Below you'll find change in volume per atom, maximum gap near the Fermi level, substitution energy and distance to the site's neighbours of 6 point defects in crystals that contain silicon, as calculated with PBE in GPAW.

\begin{tabular}{lrrrrrr}
\hline
crystal & crystal structure & defect & change in volume (\%) & max. gap near the Fermi level (eV) & substitution energy (eV) & mean distance to neighbours (Å) \\
\hline
SiGe5N8 & I-4 & Sb-doped, cell of 28 atoms & 3.748 & 1.15 & 3.4 & 2.051 \\
Ti2Si3C5 & P3m1 & Sc-doped, cell of 30 atoms & 1.345 & 0.87 & 1.3 & 2.162 \\
SiC & I-4m2 & Al-doped, +0.5\% biaxial strain in the (001) plane, cell of 32 atoms & 0.572 & 1.37 & 1.6 & 1.995 \\
Si3Ge & P3m1 & As-doped, −1.5\% biaxial strain in the (0001) plane, cell of 36 atoms & 0.116 & 0.24 & 0.5 & 2.434 \\
Si4Ge & Cm & P-doped, cell of 30 atoms & -0.725 & 0.63 & 0.3 & 2.380 \\
SiGe & zinc blende & P-doped, cell of 32 atoms & -0.995 & 0.54 & 0.5 & 2.367 \\
\hline
\end{tabular}

The largest maximum gap near the Fermi level in the table belongs to Al-doped SiC at 1.37 eV, and the smallest to As-doped Si3Ge at 0.24 eV. There is a tendency for distance to the site's neighbours and maximum gap near the Fermi level to move in opposite directions: where the distance to the site's neighbours is larger, the maximum gap near the Fermi level is usually smaller. Against the tendency, P-doped Si4Ge and P-doped SiGe stand the other way round in maximum gap near the Fermi level: P-doped Si4Ge has the larger distance to the site's neighbours (2.380 Å vs. 2.367 Å), but a maximum gap near the Fermi level of 0.63 eV, which is larger than 0.54 eV. Each defect is neutral, and the energies assume atoms are exchanged with the pure elements.